Films with (11-20) faces that contain selenium: ionisation energy, band gap and mean nearest-neighbour distance

The table lists ionisation energy, band gap and mean nearest-neighbour distance for 8 films with (11-20) faces that contain selenium. All values were calculated with PBE in GPAW 26.7.0.

| crystal | crystal structure | film | ionisation energy (eV) | band gap (eV) | mean nearest-neighbour distance (Å) |
|---|---|---|---|---|---|
| LiGaSe2(11-20) | R3m | 8.1 Å | 5.752 | 1.35 | 2.39 |
| Ge2SnTe2Se(11-20) | P3m1 | 8.4 Å | 4.768 | 0.71 | 2.74 |
| Zn2TeSe(11-20) | – | 8 Å, Te at the surface | 5.570 | 2.15 | 2.49 |
| ZnCdTeSe(11-20) | R3m | 4.4 Å | 5.600 | 2.04 | 2.51 |
| Li2Ga2TeSe3(11-20) | – | 8 Å, Te at the surface | 5.660 | 1.25 | 2.43 |
| MgPbSeS(11-20) | R3m | 6.1 Å | 4.570 | 0.79 | 2.59 |
| Mg2GeSe3(11-20) | P-3m1 | 3.9 Å | 5.649 | 2.07 | 2.54 |
| NaBiTeSe(11-20) | R3m | 4.4 Å | 4.835 | 1.71 | 2.78 |

The largest mean nearest-neighbour distance belongs to NaBiTeSe(11-20), at 2.78 Å. The smallest belongs to LiGaSe2(11-20), at 2.39 Å. The ionisation energy and the mean nearest-neighbour distance tend to move in opposite directions. Crystals with a higher ionisation energy mostly have a smaller mean nearest-neighbour distance. Compare Mg2GeSe3(11-20) with Zn2TeSe(11-20). The ionisation energy of Mg2GeSe3(11-20) is higher, at 5.649 eV against 5.570 eV. The mean nearest-neighbour distance of Mg2GeSe3(11-20) is larger, at 2.54 Å against 2.49 Å. This breaks the trend.